## Lattice parameter a and density calculated for crystals of the Cu3Au type

Using GPAW 26.7.0, the lattice parameter a and density were calculated at the PBEsol level for 14 crystals of the Cu3Au type, and the values are summarised in the following table.

| crystal | a (Å) | density (g/cm³) |
|---|---|---|
| In3Sb | 4.719 | 7.37 |
| NiPt3 | 3.830 | 19.04 |
| MnNi3 | 3.518 | 8.81 |
| Cu3Pd | 3.666 | 10.02 |
| Ti3Ni | 3.885 | 5.73 |
| Ti3In | 4.104 | 6.21 |
| MnPt3 | 3.873 | 18.30 |
| Ni3Si | 3.476 | 8.07 |
| Au3Pd | 4.047 | 17.47 |
| PtMo3 | 3.922 | 13.29 |
| Rh3Ir | 3.798 | 15.18 |
| TiPd3 | 3.869 | 10.53 |
| CoPd3 | 3.802 | 11.43 |
| Ti3Sn | 4.107 | 6.29 |

The density gives no useful indication of the lattice parameter a for the crystals listed here. Of the crystals considered, In3Sb has the largest lattice parameter a, at 4.719 Å, whereas Ni3Si, at 3.476 Å, has the smallest.